Substitution energy and density of states near the Fermi level across arsenic-doped crystals

Computed with r2SCAN+D3(BJ) (VASP): substitution energy and density of states near the Fermi level for 12 arsenic-doped crystals.

\begin{tabular}{lrrrr}
\hline
crystal & crystal structure & defect & substitution energy (eV) & DOS within 0.4 eV of the Fermi level (states/eV per atom) \\
\hline
NbS2 & CdI2 type & As-doped, cell of 27 atoms & 1.64 & 0.512 \\
TaWSeS3 & P3m1 & As-doped, cell of 24 atoms & 1.65 & 0.497 \\
NbMoS4 & Cm & As-doped, cell of 36 atoms & 2.10 & 0.452 \\
WMo2SnTe8 & Pm & As-doped, cell of 24 atoms & 0.51 & 0.425 \\
ReW2MoSe8 & Pmm2 & As-doped, cell of 24 atoms & 1.15 & 0.308 \\
NbWMo2Se8 & Pmm2 & As-doped, cell of 24 atoms & 1.70 & 0.284 \\
Sn2TeS3 & P3m1 & As-doped, cell of 24 atoms & 1.58 & 0.275 \\
NbSn2S6 & P-3m1 & As-doped, cell of 36 atoms & 1.61 & 0.207 \\
PdPt5Se12 & C2/m & As-doped, cell of 36 atoms & 0.46 & 0.179 \\
ZrPtSe2S2 & P3m1 & As-doped, cell of 24 atoms & 2.45 & 0.177 \\
Pt3SnSe6S2 & P3m1 & As-doped, cell of 48 atoms & 0.44 & 0.150 \\
HfTeS & P3m1 & As-doped, cell of 27 atoms & 2.00 & 0.121 \\
\hline
\end{tabular}

Here the substitution energy and the density of states near the Fermi level look unrelated. The highest substitution energy belongs to As-doped ZrPtSe2S2 (2.45 eV) and the lowest to As-doped Pt3SnSe6S2 (0.44 eV). Only neutral defects are considered, and their energies assume atoms are exchanged with the pure elements.